Calculation setup: RPBE, code GPAW 26.7.0. The table gives mean nearest-neighbour distance, net spin moment per atom, Fermi velocity and degree of spin polarisation near the Fermi level for 6 crystals of three elements.

```
crystal,mean nearest-neighbour distance (Å),net moment per atom (μB),mean Fermi velocity (×10⁵ m/s),degree of spin polarisation (%)
HfCrN2 (P4/mmm),2.207,0.747,5.5,34
HfRuN2 (P4/mmm),2.231,0.126,3.2,41
Mn2TeO (P3m1),2.216,2.200,2.8,42
Co2AgSn (F-43m),2.732,0.747,2.2,72
HfCoSi (half-Heusler),2.528,0.282,1.8,34
TiInAs2 (P3m1),2.579,0.235,1.5,79
```

Fermi velocity ranges from 1.5 ×10⁵ m/s for TiInAs2 to 5.5 ×10⁵ m/s for HfCrN2. In most cases, the crystal with the higher Fermi velocity has the smaller mean nearest-neighbour distance. The tendency breaks for HfRuN2 and Mn2TeO. Although the Fermi velocity of HfRuN2 (3.2 ×10⁵ m/s) is higher than that of Mn2TeO (2.8 ×10⁵ m/s), the mean nearest-neighbour distance of HfRuN2 (2.231 Å) is larger than that of Mn2TeO (2.216 Å). 3 of the crystals contain hafnium. Their mean Fermi velocity is 3.5 ×10⁵ m/s, compared with 2.2 ×10⁵ m/s for the rest.